# Calculated band gaps of crystals of space group R3m

Listed below are the calculated band gaps of 9 crystals of space group R3m. The calculations were done with LDA in ABINIT. Before these calculations, the structures were relaxed with a different method, PBE+D3(BJ). Unlike the other columns, the mean atomic mass does not come from the calculations but simply from the formula.

```
crystal    mean atomic mass (u)  band gap (eV)
ZnCdBrN                      68            0.0
MoS2                         53            0.7
NbReSe2S2                    84            0.0
TaS2                         82            0.0
WO2                          72            1.0
BaSiN2                       48            0.8
ScSbTeSe2                    90            0.9
InSbTeSe2                   104            0.2
WSe2                        114            0.8
```

We find no clear connection between the band gap and the mean atomic mass for these crystals.

It should be kept in mind that such calculations cannot tell whether every one of these crystals can actually be made. Some are known only on paper.